**Surface energy and mean nearest-neighbour distance for films with (100) faces that contain tin**

We calculated the surface energy and mean nearest-neighbour distance of 7 films with (100) faces that contain tin at the MACE-MPA-0 level with MACE. The values are listed in the table below.

| crystal | crystal structure | film | surface energy (J/m²) | mean nearest-neighbour distance (Å) |
|---|---|---|---|---|
| HfSnO4(100) | Cmmm | 13.5 Å | 0.871 | 2.050 |
| NiCu2Sn(100) | Pmn2_1 | 6.4 Å | 0.938 | 2.592 |
| SnPbTeSe(100) | P4/nmm | 4.4 Å | 0.142 | 2.915 |
| Ca2SnO4(100) | Pbam | 14.3 Å | 1.540 | 2.158 |
| Cu3Sn(100) | Pmmn | 6.4 Å | 0.786 | 2.640 |
| Sn4PbSe5(100) | I4/mmm | 6.5 Å | 0.410 | 2.873 |
| CuAuSn8(100) | C222 | 13.3 Å | 0.415 | 2.755 |

The surface energy ranges from 0.142 J/m² for SnPbTeSe(100) to 1.540 J/m² for Ca2SnO4(100). There is a general tendency for the mean nearest-neighbour distance to decrease as the surface energy increases. NiCu2Sn(100) and HfSnO4(100) provide a counterexample. The surface energy of NiCu2Sn(100) is higher (0.938 J/m² against 0.871 J/m²), but the mean nearest-neighbour distance of NiCu2Sn(100) is larger (2.592 Å against 2.050 Å).